## The change in volume per atom and distance to the site's neighbours of point defects in crystals that contain lead

This table gives calculated values of the change in volume per atom and distance to the site's neighbours for 7 point defects in crystals that contain lead, with every calculation done in GPAW at the r2SCAN level.

| crystal | crystal structure | defect | change in volume (%) | mean distance to neighbours (Å) |
|---|---|---|---|---|
| PbSe | I4/mmm | 25% Au, +1% biaxial strain in the (001) plane | -2.63 | 3.0735 |
| Pb2SeS | P4/nmm | 25% P | -1.19 | 2.9873 |
| Pb5SeS4 | Immm | 25% P | -2.07 | 2.9206 |
| SnPb3S4 | P4/mmm | In-doped, cell of 32 atoms | -0.51 | 2.9142 |
| Ba2PbO4 | I4/mmm | 25% F | 8.57 | 2.5089 |
| Au2Pb | cubic Laves | 25% Bi | 0.13 | 3.3800 |
| SiPbC2 | P3m1 | 25% Ga | -5.04 | 2.0563 |

The two ends of the range of distance to the site's neighbours are Au2Pb with 25% Bi, with the largest distance to the site's neighbours of 3.3800 Å, and SiPbC2 with 25% Ga, with the smallest distance to the site's neighbours of 2.0563 Å. In this table, the distance to the site's neighbours and the change in volume per atom do not seem to be related in any clear way.